# Point defects in crystals that contain gallium and their calculated change in volume per atom and distance to the site's neighbours

For 7 point defects in crystals that contain gallium we calculated the change in volume per atom and distance to the site's neighbours with LDA in CP2K, and the table collects the results.

```
crystal      crystal structure    defect  change in volume (%)  mean distance to neighbours (Å)
Ga3Te4                   Fd-3m  16.7% Zn                -1.380                            2.621
Ga2SeS                   P-6m2   12.5% P                -0.495                            2.306
GaSe                    P6_3mc  12.5% Si                -0.301                            2.380
GaInSbP                   P3m1  11.1% Sn                 0.448                            2.661
GaInCuAgTe4                I-4    20% Hg                 0.636                            2.775
GaIn2Te2Se                P3m1    25% Pb                 2.170                            3.160
K2Ga3                   I4/mmm  16.7% Hg                 2.656                            2.813
```

If you scan the change in volume per atom column, the top value belongs to K2Ga3 with 16.7% Hg with 2.656 % and the bottom value to Ga3Te4 with 16.7% Zn with -1.380 %. As a rough pattern, crystals with a larger change in volume per atom also tend to have a larger distance to the site's neighbours, though not every pair follows it. Ga2SeS with 12.5% P and Ga3Te4 with 16.7% Zn go against the trend. Ga2SeS with 12.5% P has the larger change in volume per atom of the two (-0.495 % versus -1.380 %), but its distance to the site's neighbours of 2.306 Å is smaller than the 2.621 Å we get for Ga3Te4 with 16.7% Zn.